Calculated maximum gap near the Fermi level, distance to the site's neighbours and change in volume per atom for point defects in crystals that contain phosphorus

The table below lists the maximum gap near the Fermi level, distance to the site's neighbours and change in volume per atom of 13 point defects in crystals that contain phosphorus, all calculated with PBE in VASP.

```
crystal	crystal structure	defect	max. gap near the Fermi level (eV)	mean distance to neighbours (Å)	change in volume (%)
Li4Zn4As3P	P-43m	Te-doped, cell of 24 atoms	0.469	2.818	4.97
Al2SbP	P-4m2	Te-doped, cell of 32 atoms	0.510	2.746	-0.29
AlInAsP	P3m1	Te-doped, cell of 36 atoms	0.590	2.803	1.59
Ga3InP4	R3m	Sb-doped, cell of 32 atoms	0.629	2.589	2.43
Ga2AsP	R3m	12.5% Si	0.640	2.401	0.55
Ga2BP3	Pm	In-doped, cell of 24 atoms	0.644	2.448	2.44
InAgPCl	Cm	25% Mg, +4.5% biaxial strain in the (10-10) plane	0.648	2.542	-4.12
Al2InAsP2	P3m1	11.1% Cd	0.707	2.570	-0.33
Al2Ga2As3P	P3m1	8.33% Te	0.781	2.719	2.40
GaBP2	R3m	Si-doped, +1% biaxial strain in the (0001) plane, cell of 28 atoms	0.851	2.246	-0.31
Al2AsP	R3m	Sn-doped, +1.2% biaxial strain in the (0001) plane, cell of 28 atoms	0.926	2.620	1.63
BP	wurtzite	As-doped, cell of 36 atoms	1.081	2.051	0.97
GaAlP2	P-4m2	Si-doped, cell of 32 atoms	1.507	2.301	-0.93
```

In general, the maximum gap near the Fermi level goes down as the distance to the site's neighbours goes up, although not in every case. One case that goes against this is Sn-doped Al2AsP compared with Ga2AsP with 12.5% Si. With a distance to the site's neighbours of 2.620 Å against 2.401 Å, Sn-doped Al2AsP has the larger distance to the site's neighbours, but its maximum gap near the Fermi level of 0.926 eV is larger than the 0.640 eV of Ga2AsP with 12.5% Si. The largest maximum gap near the Fermi level we found belongs to Si-doped GaAlP2, at 1.507 eV. The smallest belongs to Te-doped Li4Zn4As3P, at 0.469 eV.